The table below lists the maximum shift of a host atom and defect formation energy of 16 oxygen vacancies in crystals that contain oxygen, all calculated with SevenNet-l3i5+D3(BJ) in SevenNet 0.13.0.

```json
[
  {"crystal": "MgO", "crystal structure": "P4_2/mnm", "defect": "O vacancy, cell of 31 atoms", "max. shift of a host atom (Å)": 0.1, "defect formation energy (eV)": 1.085},
  {"crystal": "Li2O", "crystal structure": "antifluorite", "defect": "O vacancy, cell of 47 atoms", "max. shift of a host atom (Å)": 0.1, "defect formation energy (eV)": 1.725},
  {"crystal": "Bi2SeO5", "crystal structure": "Aem2", "defect": "O vacancy (site 5 of 6), cell of 31 atoms", "max. shift of a host atom (Å)": 0.3, "defect formation energy (eV)": 2.305},
  {"crystal": "GaInCu2O4", "crystal structure": "Pmma", "defect": "O vacancy (next to 1 Cu, 2 Ga and 1 In), cell of 31 atoms", "max. shift of a host atom (Å)": 0.9, "defect formation energy (eV)": 3.774},
  {"crystal": "MgSn3O4", "crystal structure": "Pmm2", "defect": "O vacancy (next to 2 Mg and 2 Sn), cell of 31 atoms", "max. shift of a host atom (Å)": 0.1, "defect formation energy (eV)": 4.294},
  {"crystal": "KCaCO3F", "crystal structure": "P-6m2", "defect": "O vacancy, cell of 27 atoms", "max. shift of a host atom (Å)": 0.2, "defect formation energy (eV)": 4.522},
  {"crystal": "BaCuB2O5", "crystal structure": "C2", "defect": "O vacancy (site 1 of 3), cell of 26 atoms", "max. shift of a host atom (Å)": 0.8, "defect formation energy (eV)": 5.067},
  {"crystal": "Mg2ZnCdO4", "crystal structure": "Pmm2", "defect": "O vacancy (site 2 of 4), cell of 31 atoms", "max. shift of a host atom (Å)": 0.3, "defect formation energy (eV)": 5.195},
  {"crystal": "SrTiO3", "crystal structure": "cubic perovskite", "defect": "O vacancy, cell of 39 atoms", "max. shift of a host atom (Å)": 0.1, "defect formation energy (eV)": 5.222},
  {"crystal": "ZrTi3O8", "crystal structure": "P1", "defect": "O vacancy (site 8 of 8), cell of 23 atoms", "max. shift of a host atom (Å)": 0.5, "defect formation energy (eV)": 5.330},
  {"crystal": "Ba2HfTiO6", "crystal structure": "Pmm2", "defect": "O vacancy (site 2 of 5), cell of 39 atoms", "max. shift of a host atom (Å)": 0.3, "defect formation energy (eV)": 5.751},
  {"crystal": "La2Ti2SiO9", "crystal structure": "C2/m", "defect": "O vacancy (site 1 of 7), cell of 27 atoms", "max. shift of a host atom (Å)": 0.6, "defect formation energy (eV)": 5.765},
  {"crystal": "Y2Si2O7", "crystal structure": "C2/m", "defect": "O vacancy (site 2 of 3), cell of 32 atoms", "max. shift of a host atom (Å)": 0.3, "defect formation energy (eV)": 6.020},
  {"crystal": "ZrHfO4", "crystal structure": "I4_1/a", "defect": "O vacancy, cell of 23 atoms", "max. shift of a host atom (Å)": 0.1, "defect formation energy (eV)": 6.172},
  {"crystal": "ZrHf3O8", "crystal structure": "I-42m", "defect": "O vacancy (next to 1 Hf and 1 Zr), cell of 23 atoms", "max. shift of a host atom (Å)": 0.1, "defect formation energy (eV)": 6.261},
  {"crystal": "LaTaO4", "crystal structure": "P2_1/c", "defect": "O vacancy (site 4 of 4), cell of 23 atoms", "max. shift of a host atom (Å)": 0.2, "defect formation energy (eV)": 6.481}
]
```

In this table there is no clear relation between the maximum shift of a host atom and the defect formation energy. Averaged over the 3 crystals that contain hafnium, the defect formation energy comes to 6.061 eV, compared with 4.368 eV for the rest.